Calculated distance to the site's neighbours and change in volume per atom for point defects in crystals that contain silicon

The 17 point defects in crystals that contain silicon in the table come with their distance to the site's neighbours and change in volume per atom. These are PBEsol results from Quantum ESPRESSO.

| crystal | crystal structure | defect | mean distance to neighbours (Å) | change in volume (%) |
|---|---|---|---|---|
| Mo3Si | Pm-3n | 16.7% W | 2.83 | 0.4 |
| ZrSiSe | P4/nmm | P-doped, cell of 24 atoms | 2.66 | −0.9 |
| NbSi2 | P6_222 | 11.1% V | 2.64 | −1.4 |
| Si3Ge2Sn | P3m1 | 12.5% As | 2.50 | 0.1 |
| FeCo2Si | Heusler | Ru-doped, cell of 32 atoms | 2.49 | 1.0 |
| Ni3IrSi2Ge2 | Pm | 12.5% As | 2.46 | 0.7 |
| Si3Ge | Cmcm | 8.33% P | 2.38 | −0.9 |
| Si7Sn | P-4m2 | P-doped, cell of 32 atoms | 2.34 | −0.8 |
| Si9Ge | R3m | 11.1% P | 2.33 | −0.9 |
| Cu2HgSiTe4 | I-42m | B-doped, cell of 32 atoms | 2.31 | −2.4 |
| WSiC2 | P3m1 | 25% P | 2.23 | 11.8 |
| SiBi12O20 | I23 | H-doped, cell of 33 atoms | 2.23 | −0.7 |
| Si2N2O | Cmc2_1 | Cl-doped, cell of 30 atoms | 2.21 | 3.8 |
| TiSiC2 | P6_3mc | Sc-doped, cell of 32 atoms | 2.14 | 1.3 |
| SiC | R3m | 14.3% Al | 1.99 | 2.3 |
| ZrSiC2 | P3m1 | 11.1% V | 1.93 | −2.2 |
| Si2PbC3 | P3m1 | P-doped, cell of 36 atoms | 1.87 | −0.5 |

Mo3Si with 16.7% W has the largest distance to the site's neighbours here (2.83 Å). P-doped Si2PbC3 has the smallest (1.87 Å). The table shows no clear link between distance to the site's neighbours and change in volume per atom. WSiC2 with 25% P has a distance to the site's neighbours of 2.23 Å and Cl-doped Si2N2O one of 2.21 Å. Their change in volume per atom values, 11.8 % and 3.8 %, lie well apart.